Calculated values for crystals of space group P2/m that contain tellurium, lattice parameter b, density and lattice parameter a

Using rev-vdW-DF2 in Quantum ESPRESSO, we computed the lattice parameter b, density and lattice parameter a of 9 crystals of space group P2/m that contain tellurium. The table summarizes what came out.

| crystal | b (Å) | density (g/cm³) | a (Å) |
|---|---|---|---|
| GeSnSb4Te8 | 4.331 | 6.3 | 7.53 |
| ZrTiTe4 | 3.846 | 6.4 | 6.59 |
| ZrHfTe2Se2 | 3.845 | 6.8 | 6.56 |
| ZrHfTi2Te8 | 3.854 | 6.8 | 6.70 |
| MoSnTe4 | 3.710 | 7.0 | 6.17 |
| CoAgTe4 | 3.940 | 7.5 | 5.20 |
| WSnTe4 | 3.731 | 7.7 | 6.21 |
| Bi4Te4SO | 4.189 | 7.8 | 7.23 |
| ZrWTe4 | 3.739 | 8.0 | 6.46 |

The largest lattice parameter a in the table belongs to GeSnSb4Te8, and the smallest lattice parameter a belongs to CoAgTe4. In most rows, a larger lattice parameter a is paired with a larger lattice parameter b. Treat this as a tendency, not a rule. When ZrHfTe2Se2 and CoAgTe4 are compared, the tendency is reversed: ZrHfTe2Se2 has the larger lattice parameter a, 6.56 Å against 5.20 Å, yet its lattice parameter b is smaller, 3.845 Å against 3.940 Å.